# Point defects in crystals that contain zinc: maximum gap near the Fermi level, distance to the site's neighbours and maximum atomic spin moment

I run PBE calculations in Quantum ESPRESSO 7.5 for 6 point defects in crystals that contain zinc, and the table shows the resulting maximum gap near the Fermi level, distance to the site's neighbours and maximum atomic spin moment.

<table>
<tr><th>crystal</th><th>crystal structure</th><th>defect</th><th>max. gap near the Fermi level (eV)</th><th>mean distance to neighbours (Å)</th><th>max. spin moment of an atom (μB)</th></tr>
<tr><td>ZnCO3</td><td>R-3c</td><td>Sb-doped, cell of 40 atoms</td><td>3.0</td><td>2.428</td><td>0.2</td></tr>
<tr><td>HfZn2SnO6</td><td>R3</td><td>25% Ag</td><td>1.7</td><td>2.225</td><td>0.3</td></tr>
<tr><td>TiZnO3</td><td>R-3</td><td>Sc-doped, cell of 40 atoms</td><td>3.1</td><td>2.114</td><td>0.1</td></tr>
<tr><td>ZnWO4</td><td>P2/c</td><td>Nb-doped, cell of 24 atoms</td><td>2.9</td><td>2.028</td><td>0.1</td></tr>
<tr><td>MgZnO2</td><td>P3m1</td><td>16.7% N, +2.4% biaxial strain in the (0001) plane</td><td>1.2</td><td>2.018</td><td>0.5</td></tr>
<tr><td>ZnO</td><td>wurtzite</td><td>N-doped, cell of 36 atoms</td><td>0.6</td><td>1.956</td><td>0.3</td></tr>
</table>

N-doped ZnO has the smallest distance to the site's neighbours, 1.956 Å, and Sb-doped ZnCO3 the largest, 2.428 Å. Crystals with a larger distance to the site's neighbours mostly have a larger maximum gap near the Fermi level as well, though not without exception.

Compare Sb-doped ZnCO3 with Sc-doped TiZnO3. The distance to the site's neighbours is 2.428 Å for Sb-doped ZnCO3 and 2.114 Å for Sc-doped TiZnO3. The maximum gap near the Fermi level is 3.0 eV and 3.1 eV. So Sb-doped ZnCO3 has the larger distance to the site's neighbours and yet the smaller maximum gap near the Fermi level. The distance to the site's neighbours hardly separates Nb-doped ZnWO4 (2.028 Å) from MgZnO2 with 16.7% N (2.018 Å), while the maximum gap near the Fermi level does: 2.9 eV for Nb-doped ZnWO4, 1.2 eV for MgZnO2 with 16.7% N.